On the band gap, surface energy, mean nearest-neighbour distance and electron affinity of films that contain oxygen

For 17 films that contain oxygen we list here the band gap, surface energy, mean nearest-neighbour distance and electron affinity, which were obtained from calculations with PBEsol, carried out in Quantum ESPRESSO 7.5.

| crystal | crystal structure | film | band gap (eV) | surface energy (J/m²) | mean nearest-neighbour distance (Å) | electron affinity (eV) |
|---|---|---|---|---|---|---|
| SiO2(001) | P4_32_12 | 9.1 Å | 3.20 | 2.01 | 1.602 | 4.7 |
| Mg2ZnCdO4(11-20) | R-3m | 7.7 Å | 0.51 | 1.72 | 2.072 | 4.2 |
| LiNbO3(001) | C2/c | 4.9 Å | 2.93 | 1.64 | 1.852 | 3.4 |
| Al2Ga2GeO8(001) | C2/m | 15.2 Å | 1.48 | 1.53 | 1.827 | 5.3 |
| CaSb2O6(11-20) | P-31m | 10.5 Å | 1.85 | 1.35 | 2.003 | 5.4 |
| TaCrO4(110) | I4_1md | 9.3 Å | 0.76 | 1.33 | 1.900 | 5.2 |
| TiO2(001) | I4_1/amd | 7.2 Å | 1.59 | 1.21 | 1.925 | 4.7 |
| ZrO2(101) | P4_2/nmc | 8.8 Å | 3.65 | 1.16 | 2.070 | 3.2 |
| Sr2ZnWO6(010) | P2_1/c | 8.4 Å | 2.32 | 1.15 | 1.975 | 3.5 |
| YScO3(010) | P2_1/m | 3.7 Å | 3.59 | 1.05 | 2.038 | 1.7 |
| SrBi2O6(11-20) | P-31m | 8.4 Å | 0.73 | 1.02 | 2.114 | 6.2 |
| GeSnO4(100) | Cmmm | 6.5 Å | 1.19 | 1.00 | 1.893 | 7.0 |
| ZrTiO4(100) | C2/m | 18.2 Å | 3.06 | 0.88 | 1.908 | 4.3 |
| CdO(110) | zinc blende | 9.0 Å | 0.48 | 0.81 | 2.141 | 5.2 |
| KLaC2O6(010) | C2/m | 10.1 Å | 3.46 | 0.73 | 1.533 | 2.8 |
| LaYV2O8(100) | I-4m2 | 3.6 Å | 3.34 | 0.57 | 1.808 | 3.5 |
| MnSeO3(100) | Pnma | 9.0 Å | 0.73 | 0.48 | 1.809 | 4.5 |

The electron affinity and the band gap tend to run in opposite directions: where the electron affinity is larger, the band gap is mostly smaller. The tendency does not hold everywhere. Compared with Mg2ZnCdO4(11-20), CaSb2O6(11-20) has the larger electron affinity (5.4 eV against 4.2 eV) but a band gap that is larger, 1.85 eV against 0.51 eV. Among these crystals the band gap is largest for ZrO2(101), at 3.65 eV, and smallest for CdO(110), at 0.48 eV.